## Change in volume per atom and distance to the site's neighbours, point defects in crystals that contain potassium

19 point defects in crystals that contain potassium. Columns: change in volume per atom and distance to the site's neighbours. Values calculated with PET-OMat-S, run in UPET.

| crystal | crystal structure | defect | change in volume (%) | mean distance to neighbours (Å) |
|---|---|---|---|---|
| KZnP | P6_3/mmc | In-doped, −1% biaxial strain in the (0001) plane, cell of 24 atoms | 1.58 | 2.4638 |
| KNa3Al2In2 | P-4m2 | Sn-doped, cell of 32 atoms | 0.63 | 3.2641 |
| KAlF4 | I-4m2 | Cs-doped, cell of 48 atoms | 3.61 | 3.0406 |
| K2S | antifluorite | As-doped, cell of 24 atoms | 2.65 | 3.3442 |
| KNaMg2F6 | P4/mmm | Rb-doped, cell of 40 atoms | 0.83 | 2.8979 |
| KNiF3 | cubic perovskite | Al-doped, cell of 30 atoms | −1.32 | 1.8479 |
| K2SnAs2 | Ibam | Bi-doped, cell of 30 atoms | 1.48 | 2.8755 |
| KBr | R-3m | 12.5% Ba, −2.4% biaxial strain in the (111) plane | 2.93 | 3.3097 |
| K2SnAs2S6 | P-3 | Mg-doped, cell of 33 atoms | −1.39 | 2.4817 |
| K2SeS2 | Cmc2_1 | P-doped, cell of 30 atoms | 0.38 | 2.0755 |
| KS | P-62m | 5.56% Br | 2.28 | 3.1775 |
| CsK5Cl6 | C2/m | 16.7% Te | 5.40 | 3.5252 |
| KLuS2 | C2/m | 25% Hf, −1.5% biaxial strain in the (10-10) plane | −1.93 | 2.6099 |
| Rb3KZnP2 | R3m | 12.5% Se | 1.73 | 2.3421 |
| KYS2 | R-3m | 7.14% As | 1.35 | 2.8729 |
| KLaRuO4 | I4mm | 25% N, +3% biaxial strain in the (001) plane | −0.21 | 1.8666 |
| KAuCl4 | P2_1/c | Pt-doped, cell of 24 atoms | −0.81 | 2.2865 |
| KNaSe | Pnma | 12.5% Cd | 0.76 | 2.9773 |
| KNbO3 | Amm2 | 25% W, −1% biaxial strain in the (100) plane | −0.44 | 1.9626 |

The largest change in volume per atom belongs to CsK5Cl6 with 16.7% Te (5.40 %) and the smallest to KLuS2 with 25% Hf (−1.93 %). In most rows a larger distance to the site's neighbours goes with a larger change in volume per atom. Exception: Sn-doped KNa3Al2In2 has the larger distance to the site's neighbours (3.2641 Å vs 2.3421 Å for Rb3KZnP2 with 12.5% Se), but its change in volume per atom is smaller (0.63 % vs 1.73 %). Another exception: the distance to the site's neighbours of KLuS2 with 25% Hf is larger than that of P-doped K2SeS2 (2.6099 Å vs. 2.0755 Å), yet the change in volume per atom of KLuS2 with 25% Hf is smaller (−1.93 % vs. 0.38 %). In-doped KZnP and Mg-doped K2SnAs2S6: nearly equal distance to the site's neighbours (2.4638 Å, 2.4817 Å), clearly different change in volume per atom (1.58 %, −1.39 %).